## Current results on formation energy and density of states near the Fermi level for crystals of space group P6_3/mmc that contain arsenic

I have now computed formation energy and density of states near the Fermi level for 12 crystals of space group P6_3/mmc that contain arsenic with PBEsol, running GPAW, and the results are collected in the following table. The mean atomic mass in the table is not a calculated result. It follows directly from the formula of each crystal.

| crystal | mean atomic mass (u) | formation energy (eV/atom) | DOS within 0.2 eV of the Fermi level (states/eV per atom) |
|---|---|---|---|
| MnAs | 64.93 | 0.134 | 0.963 |
| TaAs | 127.94 | 0.121 | 0.530 |
| KPbAs | 107.07 | −0.142 | 0.578 |
| K2HgAs | 88.43 | −0.240 | 0.684 |
| MoAs | 85.44 | −0.275 | 0.488 |
| NbAs | 83.91 | −0.497 | 0.493 |
| BaInAs | 109.02 | −0.611 | 0.524 |
| BaHgAs | 137.61 | −0.676 | 0.575 |
| TiAs | 61.39 | −0.983 | 0.422 |
| HfAs | 126.71 | −1.052 | 0.273 |
| ScAs | 59.94 | −1.154 | 0.073 |
| Hf2AsP | 115.72 | −1.273 | 0.226 |

As far as I can see, the density of states near the Fermi level tends to follow the formation energy: where the formation energy is higher, the density of states near the Fermi level is usually higher too. The trend does not hold for MoAs and BaHgAs. Although the formation energy of MoAs is higher (−0.275 eV/atom compared with −0.676 eV/atom), its density of states near the Fermi level of 0.488 states/eV per atom is lower than the 0.575 states/eV per atom of BaHgAs.